Each row of the table is one of 7 crystals that contain cadmium. The columns give the basal-plane lattice thermal conductivity at 300 K, band gap and volume per atom from r2SCAN calculations. The unnamed code was used for all of them.

| crystal | basal-plane lattice thermal conductivity at 300 K (W/(m K)) | band gap (eV) | volume per atom (Å³) |
|---|---|---|---|
| Cd2HgSe3 (P3m1) | 2 | 0.3 | 29.080 |
| Zn3CdTe2Se2 (P3m1) | 5 | 0.4 | 27.136 |
| Cd5Te2Se2S (R3m) | 4 | 0.5 | 30.566 |
| Cd3HgTe4 (P3m1) | 2 | 0.6 | 35.347 |
| Cd5Te2Se3 (R3m) | 4 | 0.6 | 31.321 |
| Mg2ZnCdSe4 (P3m1) | 8 | 1.9 | 26.037 |
| Mg2Zn2CdSe5 (I-4m2) | 9 | 2.0 | 25.304 |

The volume per atom is largest for Cd3HgTe4 (35.347 Å³). It is smallest for Mg2Zn2CdSe5 (25.304 Å³). A larger volume per atom usually means a lower basal-plane lattice thermal conductivity at 300 K in this table. The link is a tendency, not an exact one. An exception appears with Cd5Te2Se3 and Cd2HgSe3. Of the two, Cd5Te2Se3 has the larger volume per atom: 31.321 Å³ versus 29.080 Å³. Its basal-plane lattice thermal conductivity at 300 K, however, is higher: 4 W/(m K) versus 2 W/(m K).